The table lists the density, mean nearest-neighbour distance and formation energy of 11 crystals that contain copper, calculated with MACE-MPA-0 in MACE 0.3.16.

```
crystal        structure  density (g/cm³)  mean nearest-neighbour distance (Å)  formation energy (eV/atom)
GdScCuO4            Cmcm             6.43                                 2.06                      -2.717
ZnCuSi2O6             R3             5.00                                 1.83                      -2.047
ScGaCu2O4          P-6m2             5.12                                 1.91                      -1.968
Mg3CdCu4O8            Pm             4.70                                 1.99                      -1.409
NbCu3S4            P-43m             4.00                                 2.35                      -0.611
GaTlCu2S4          I-42m             5.24                                 2.36                      -0.409
KCuO        half-Heusler             3.79                                 2.56                      -0.224
V6NiCu              Pm-3             6.95                                 2.39                      -0.022
CuAu7              Fm-3m            17.14                                 2.91                       0.007
NiCu2             I4/mmm             8.86                                 2.53                       0.013
Cu3Sb2P4           P-43m             4.78                                 2.50                       0.292
```

The data show a tendency for the mean nearest-neighbour distance to be larger in crystals whose formation energy is higher. ScGaCu2O4 and GdScCuO4 depart from this tendency. ScGaCu2O4 has the higher formation energy (-1.968 eV/atom against -2.717 eV/atom), yet its mean nearest-neighbour distance (1.91 Å) is smaller than that of GdScCuO4 (2.06 Å). The lowest formation energy in the table is that of GdScCuO4 (-2.717 eV/atom), and the highest formation energy is that of Cu3Sb2P4 (0.292 eV/atom). The 5 crystals that contain oxygen have a mean formation energy of -1.673 eV/atom, the others one of -0.122 eV/atom.

Not all of these crystals are necessarily accessible. Calculations of this kind do not decide the question, and some crystals exist only on paper.